Below you will find 15 crystals of space group P3m1, together with their volume per atom, formation energy and density. These numbers were calculated using MACE and MACE-MPA-0+D3(BJ). The mean atomic mass in the table is not a result of the calculations. It follows directly from the chemical formula.

```
crystal     volume per atom (Å³)  mean atomic mass (u)  formation energy (eV/atom)  density (g/cm³)
Al2CS                       15.2                  24.5                       −0.58             2.67
ZrSi3O8                     20.1                  25.3                       −2.93             2.09
SiGe3O8                     20.1                  31.2                       −1.98             2.57
Al4SbAs2P                   23.4                  51.3                       −0.34             3.64
ScGaIn2P4                   24.4                  58.5                       −0.38             3.98
GdYO3                       13.8                  58.8                       −3.72             7.07
ScAlSe3                     24.1                  61.8                       −1.27             4.26
AlIn3P4                     24.4                  61.9                       −0.25             4.22
AlBiS3                      23.6                  66.4                       −0.72             4.68
In2PN                       20.2                  68.7                        0.02             5.64
ScGaIn2As4                  27.3                  80.5                       −0.33             4.90
ScGaIn2Sb4                  33.2                 103.9                       −0.12             5.20
LaAlTe3                     34.7                 109.7                       −0.82             5.26
GaIn3Te4                    33.8                 115.6                       −0.28             5.68
HgZnTe2                     31.8                 130.3                       −0.22             6.80
```

There is a tendency here: the higher the density, the higher the mean atomic mass. It does not hold for every pair. Compared with ScGaIn2As4, GdYO3 has the higher density (7.07 g/cm³ against 4.90 g/cm³), yet its mean atomic mass of 58.8 u is lower than the 80.5 u of ScGaIn2As4. The volume per atom explains this result. For ScGaIn2As4 it is 27.3 Å³, and for GdYO3 it is 13.8 Å³. As density is mean atomic mass divided by volume per atom, the roomier packing of ScGaIn2As4 makes it the less dense crystal, despite its heavier atoms. Only one element differs along the series ScGaIn2P4 3.98 g/cm³, ScGaIn2As4 4.90 g/cm³, ScGaIn2Sb4 5.20 g/cm³, each time taking the next element down the same group, and each step brings a rise in the density.